Density of states near the Fermi level, surface energy and work function in a set of films with (11-20) faces

The table below lists the density of states near the Fermi level, surface energy and work function of 9 films with (11-20) faces, all calculated with PBEsol in GPAW.

```
crystal	crystal structure	film	DOS within 0.2 eV of the Fermi level (states/eV per atom)	surface energy (J/m²)	work function (eV)
CdNiHg2Pb2(11-20)	R-3m	4.6 Å	0.520	0.6	4.12
BaPtSb(11-20)	P-6m2	4.5 Å	0.909	0.7	3.57
CdAu(11-20)	R-3m	7.5 Å	0.428	0.9	4.47
HfVN2(11-20)	P-6m2	7.1 Å	0.610	1.7	2.92
CoPtO2(11-20)	R-3m	7.0 Å	0.574	1.8	4.60
NbSiC2(11-20)	P6_3mc	4.8 Å	0.241	1.9	4.08
Zr2SnC(11-20)	P6_3/mmc	6.7 Å	0.688	2.2	3.32
HfWC(11-20)	P3m1	4.6 Å	0.585	3.1	3.58
NbC(11-20)	P6_3/mmc	6.2 Å	0.448	3.3	3.95
```

As a rule of thumb for this table, the work function is smaller in crystals whose density of states near the Fermi level is higher. Not every pair fits. CoPtO2(11-20) has a density of states near the Fermi level of 0.574 states/eV per atom and NbSiC2(11-20) one of 0.241 states/eV per atom, so the density of states near the Fermi level of CoPtO2(11-20) is higher, but the work function of CoPtO2(11-20) is larger: 4.60 eV, compared with 4.08 eV for NbSiC2(11-20). Likewise, BaPtSb(11-20) has a higher density of states near the Fermi level than HfVN2(11-20) (0.909 states/eV per atom and 0.610 states/eV per atom, respectively), while its work function is larger (3.57 eV against 2.92 eV). The density of states near the Fermi level is almost identical for CoPtO2(11-20) and HfWC(11-20), 0.574 states/eV per atom against 0.585 states/eV per atom, yet their work functions differ clearly, 4.60 eV against 3.58 eV. Of the crystals in the table, CoPtO2(11-20) has the largest work function, at 4.60 eV, and HfVN2(11-20) has the smallest work function, at 2.92 eV.